Density, volume per atom and band gap for a set of crystals that contain oxygen

The table below lists the density, volume per atom and band gap of 9 crystals that contain oxygen, all calculated with WC in SIESTA.

```
crystal	density (g/cm³)	volume per atom (Å³)	band gap (eV)
HfTiO4 (I4_1/a)	7.649	10.506	3.2
BaCaNb2O6 (P4/mmm)	5.808	13.130	0.0
AlGaAg2O4 (P2/m)	6.718	11.632	1.0
NbSeO (Cmmm)	6.318	16.459	0.0
WO3 (Im-3)	6.938	13.873	0.4
CO2 (P4_12_12)	3.229	7.545	6.3
SrCaNb2O6 (P4/mmm)	5.294	12.845	0.0
TiMnPb2O6 (P4/mmm)	8.691	11.715	0.0
TiO2 (fluorite)	4.822	9.168	1.1
```

If we split the table into the 3 crystals that contain niobium and the remaining ones, the mean band gap is 0.0 eV for the first group and 2.0 eV for the second. There is a general tendency in the table for the volume per atom to decrease as the band gap increases. You can see an exception in WO3 and TiMnPb2O6: WO3 has the larger band gap of the two, 0.4 eV compared with 0.0 eV, and still its volume per atom (13.873 Å³) is larger than that of TiMnPb2O6 (11.715 Å³).